Films with (100) faces that contain phosphorus: ionisation energy, electron affinity and band gap

Calculated with LDA in CP2K: ionisation energy, electron affinity and band gap of 6 films with (100) faces that contain phosphorus.

```
crystal,crystal structure,film,ionisation energy (eV),electron affinity (eV),band gap (eV)
RbPC2N2(100),–,"9 Å, P at the surface",5.26,2.38,2.88
In3SbAsP(100),Imm2,8.6 Å,4.81,4.20,0.61
In3As2P(100),C2,12.6 Å,5.05,4.36,0.69
BiPO4(100),Cmcm,10.5 Å,7.71,4.72,2.99
Al3AsP2(100),Pmn2_1,5.9 Å,5.56,5.28,0.28
GaAlP2(100),P-4m2,5.8 Å,5.66,5.33,0.33
```

Of all entries, BiPO4(100) shows the highest ionisation energy (7.71 eV) and In3SbAsP(100) the lowest (4.81 eV). Electron affinity and ionisation energy tend to rise together. A larger electron affinity usually comes with a higher ionisation energy.

Against the trend, In3SbAsP(100) has a larger electron affinity than RbPC2N2(100), 4.20 eV against 2.38 eV, and an ionisation energy that is lower, 4.81 eV against 5.26 eV. Of the crystals listed, 3 contain arsenic. For them the ionisation energy averages 5.14 eV. The remaining crystals average 6.21 eV.